**Table of longitudinal speed of sound, formation energy, Debye temperature and volume per atom for crystals that contain silicon**

Here I have collected longitudinal speed of sound, formation energy, Debye temperature and volume per atom for 9 crystals that contain silicon. All values were calculated with PET-MAD-S 1.6, using UPET 0.3.1.

```
crystal            longitudinal speed of sound (km/s)  formation energy (eV/atom)  elastic Debye temperature (K)  volume per atom (Å³)
Si7Pb9 (Cm)                                      3.27                       0.395                         182.13                31.406
NbMoSi3C5 (Cm)                                   7.93                       0.127                         608.66                11.607
Si3Ge3P8 (C2)                                    5.83                       0.112                         407.03                19.495
Si7Ge3 (R3m)                                     6.74                       0.005                         470.69                20.877
W2Si3Ge (Cm)                                     6.23                      -0.182                         537.17                13.755
Hf2TaSi3C6 (P3m1)                                6.36                      -0.202                         488.04                12.787
WMo3Si8 (Immm)                                   7.72                      -0.427                         685.95                13.290
MgSiN2 (P3m1)                                    9.62                      -1.030                         839.76                10.797
HfTiSiN (R3m)                                    5.96                      -1.172                         466.67                13.789
```

MgSiN2 has the highest longitudinal speed of sound here, at 9.62 km/s, and Si7Pb9 the lowest, at 3.27 km/s. Crystals with a higher longitudinal speed of sound tend to have a higher Debye temperature as well, though not in every case. The tendency does not hold for Si7Ge3 and W2Si3Ge. Although Si7Ge3 has the higher longitudinal speed of sound, 6.74 km/s compared with 6.23 km/s, its Debye temperature of 470.69 K is lower than the 537.17 K of W2Si3Ge.

It should be kept in mind that calculations like these do not show which of the crystals can be made. Some have so far been described only on paper.